Point defects in crystals that contain selenium: gap between filled and empty levels, outward shift of the neighbours and maximum shift of a host atom

We calculated the gap between filled and empty levels, outward shift of the neighbours and maximum shift of a host atom of 9 point defects in crystals that contain selenium with PBE+D3(BJ), using CP2K. The table collects the results.

| crystal | crystal structure | defect | gap between filled and empty levels (eV) | mean outward shift of neighbours (Å) | max. shift of a host atom (Å) |
|---|---|---|---|---|---|
| ZnCdSe2 | R3m | Cd-on-Zn antisite, +2% biaxial strain in the (0001) plane, cell of 28 atoms | 0.69 | 0.15 | 0.16 |
| Sn2Se3S | P3m1 | S vacancy, cell of 23 atoms | 0.28 | 0.05 | 0.65 |
| SnSeS | C2 | Se-on-S antisite (site 1 of 2), cell of 24 atoms | 0.34 | 0.01 | 0.02 |
| InAgSe2 | P-4m2 | Ag-on-In antisite, cell of 32 atoms | 0.00 | -0.04 | 0.07 |
| As4Se3S3 | – | S vacancy (site 2 of 3), sheet, cell of 29 atoms | 0.61 | -0.09 | 0.32 |
| Zn3Se2S | P6_3mc | S-on-Se antisite (site 1 of 2), cell of 36 atoms | 1.41 | -0.10 | 0.12 |
| Al4Se3S | P3m1 | S vacancy, cell of 31 atoms | 0.67 | -0.15 | 0.15 |
| Sb2SeSI2 | P2_1/m | Se vacancy, cell of 23 atoms | 1.21 | -0.20 | 0.55 |
| Sb4Se3S3 | Pm | Se vacancy (site 5 of 6), cell of 39 atoms | 0.45 | -0.25 | 0.26 |

Between the outward shift of the neighbours and the maximum shift of a host atom there is no clear pattern here. The maximum shift of a host atom ranges from 0.02 Å for the Se-on-S antisite in SnSeS up to 0.65 Å for the S vacancy in Sn2Se3S.